Listed below are 9 crystals of three elements together with their minimum optical phonon frequency and elastic constant C44. Each value is the result of a PET-MAD-S 1.6+D3(BJ) calculation performed in UPET.

\begin{tabular}{lrrr}
\hline
crystal & structure & min. optical phonon at Γ (cm⁻¹) & C44 (GPa) \\
\hline
ZrPI & P3m1 & 96 & 10.90 \\
CaIn2Se4 & I-4 & 72 & 11.36 \\
Zn2TeSe & R3m & 52 & 23.63 \\
ZnHgS2 & P-4m2 & 31 & 25.22 \\
Ga5SbAs4 & R3m & 41 & 34.59 \\
V2CdO6 & Fm-3m & -450 & 78.64 \\
AgPO3 & Fd-3m & -77 & 120.23 \\
V3Al3N8 & R-3m & -173 & 121.87 \\
YAlN2 & P4/mmm & -322 & 148.67 \\
\hline
\end{tabular}

In general, the elastic constant C44 is lower where the minimum optical phonon frequency is higher, with some exceptions. One departure from the trend concerns V3Al3N8 and V2CdO6. With a minimum optical phonon frequency of −173 cm⁻¹, V3Al3N8 lies above V2CdO6 at −450 cm⁻¹, but its elastic constant C44, 121.87 GPa, is higher than that of V2CdO6, 78.64 GPa. At the two ends of the range in minimum optical phonon frequency are V2CdO6, with −450 cm⁻¹, and ZrPI, with 96 cm⁻¹. Negative entries in the phonon frequency table represent imaginary frequencies. Their presence means the structure is not stable in the form considered.